# Calculated density, mean nearest-neighbour distance and band gap for crystals that contain germanium

We calculated the density, mean nearest-neighbour distance and band gap of 9 crystals that contain germanium with r2SCAN+D3(BJ), using GPAW, and the results are collected in the table. The column for mean atomic mass is determined by the formula alone, not by the calculations.

```
crystal          structure  density (g/cm³)  mean nearest-neighbour distance (Å)  mean atomic mass (u)  band gap (eV)
Si3GeC2O4               C2            3.752                                1.723                 24.49            3.0
GeSn3Se4S4           P-3m1            5.114                                2.596                 72.74            0.4
Ge2Sn2TeSe4S3         P3m1            5.367                                2.595                 76.86            0.0
GeSn3Se8              P2/m            5.787                                2.645                 88.38            0.5
GeC            zinc blende            5.921                                1.975                 42.32            1.9
GeTeSe                P3m1            6.093                                2.649                 93.07            0.0
GeO2                rutile            6.239                                1.877                 34.88            2.4
GeC                WC type            6.438                                2.223                 42.32            0.0
CuAu2Ge3             P-3m1           10.495                                2.575                112.56            0.0
```

On the whole, crystals with a higher mean atomic mass have a smaller band gap, though there are exceptions. GeSn3Se8 does not fit this tendency: its mean atomic mass is higher than that of GeC (WC type) (88.38 u against 42.32 u), yet its band gap is larger (0.5 eV against 0.0 eV). Grouping by whether they contain selenium, we find a mean band gap of 0.2 eV for the 4 that do and 1.5 eV for those that do not.